### Films that contain cadmium: minimum direct gap, ionisation energy and surface energy

All values in the table are calculated results: the minimum direct gap, ionisation energy and surface energy of 12 films that contain cadmium, obtained with PBEsol in VASP.

```
crystal           crystal structure   film  minimum direct gap (eV)  ionisation energy (eV)  surface energy (J/m²)
Cd2AsCl(11-20)                  R3m  4.4 Å                    2.215                    5.59                   0.15
MgCdSe2(11-20)                 P3m1  6.4 Å                    2.181                    5.95                   0.41
MgCd3Te4(11-20)                 R3m  4.6 Å                    2.179                    5.51                   0.26
Be4CdSe5(100)                 I-4m2  3.7 Å                    2.146                    5.18                   0.41
HgCdTe2(11-20)                 P3m1  4.6 Å                    1.926                    5.36                   0.17
Be2CdHgS4(11-20)               P3m1  7.5 Å                    1.840                    5.84                   0.14
Zn2CdHgS4(11-20)               P3m1  7.9 Å                    1.780                    5.96                   0.30
MgCdAsCl(11-20)                P3m1  4.4 Å                    1.494                    5.46                   0.25
Cd4HgS5(11-20)                  R3m  8.3 Å                    1.409                    5.88                   0.38
Cd5Te4Se(100)                 I-4m2  6.8 Å                    1.301                    5.27                   0.30
CdAs(010)                      Pbca  3.9 Å                    1.014                    4.61                   0.44
CdSnO3(001)                    Pnma  8.2 Å                    0.772                    6.65                   1.20
```

In this table we could not see any clear relation between the surface energy and the ionisation energy. For the 3 crystals in the table that contain arsenic, the mean ionisation energy comes to 5.22 eV. For all the others it is 5.73 eV. The highest ionisation energy we found belongs to CdSnO3(001), at 6.65 eV. The lowest belongs to CdAs(010), at 4.61 eV.